Computed band gap and mean nearest-neighbour distance for selected crystals of space group P3m1 that contain phosphorus

We calculated the band gap and mean nearest-neighbour distance for 11 crystals of space group P3m1 that contain phosphorus with WC in Quantum ESPRESSO. The results are given in the table. The mean atomic mass in the table was not a result of the calculations but followed directly from the formula.

| crystal | mean atomic mass (u) | band gap (eV) | mean nearest-neighbour distance (Å) |
|---|---|---|---|
| LuAlP2 | 65.97 | 1.5 | 2.44 |
| GaAlP2 | 39.66 | 1.4 | 2.36 |
| GaBP2 | 35.62 | 0.2 | 2.08 |
| AlBPN | 20.69 | 1.1 | 1.77 |
| AlInBiP | 95.44 | 0.0 | 2.51 |
| Ga2SbP | 73.05 | 0.0 | 2.44 |
| ScAlP2 | 33.47 | 1.6 | 2.42 |
| Al2InP3 | 43.62 | 1.2 | 2.40 |
| AlGaPN | 35.42 | 0.0 | 2.06 |
| AlGa3SbP3 | 56.35 | 0.0 | 2.40 |
| GaInP2 | 61.62 | 0.6 | 2.42 |

The largest mean nearest-neighbour distance in the table belonged to AlInBiP, at 2.51 Å, while AlBPN had the smallest mean nearest-neighbour distance, at 1.77 Å. On the whole, the mean atomic mass was higher where the mean nearest-neighbour distance was larger. Comparing ScAlP2 with GaAlP2 gave a counterexample. The mean nearest-neighbour distance of ScAlP2, 2.42 Å, was larger than that of GaAlP2, 2.36 Å, whereas its mean atomic mass, 33.47 u, was lower than the 39.66 u found for GaAlP2.